## Calculated band gap, density and volume per atom for crystals of three elements

With r2SCAN+D3(BJ)-ATM in the unnamed code, the band gap, density and volume per atom were calculated for 11 crystals of three elements. The results are listed in the table. The mean atomic mass is not a result of the calculations. It follows from the formula.

```
crystal   structure  band gap (eV)  density (g/cm³)  mean atomic mass (u)  volume per atom (Å³)
La4Te3N2       Pnnm           0.97             5.97                   107                29.890
AlCuTe2       I-42d           1.73             5.31                    86                27.026
La4SeS3       Pm-3m           0.00             5.84                    91                25.981
MgZn3Se4         Cc           2.21             4.77                    67                23.328
AlCuSe2       I-42d           1.57             4.83                    62                21.351
W2SeS3         C2/m           1.11             7.95                    90                18.897
GaIn2N3          Cm           0.54             6.76                    57                13.975
Li2ClF       P4/mmm           7.30             2.25                    17                12.612
YNbO4          C2/c           4.14             5.57                    41                12.223
Ca2Ge3O8       C2/m           3.94             4.71                    33                11.554
Sc7InN8        C2/m           0.83             4.91                    34                11.451
```

The volume per atom ranges from 11.451 Å³ for Sc7InN8 to 29.890 Å³ for La4Te3N2. In most cases, a higher mean atomic mass goes with a larger volume per atom. Exceptions may occur. W2SeS3 is an exception. Its mean atomic mass is higher than that of MgZn3Se4 (90 u against 67 u). Yet its volume per atom, 18.897 Å³, is smaller than that of MgZn3Se4, 23.328 Å³.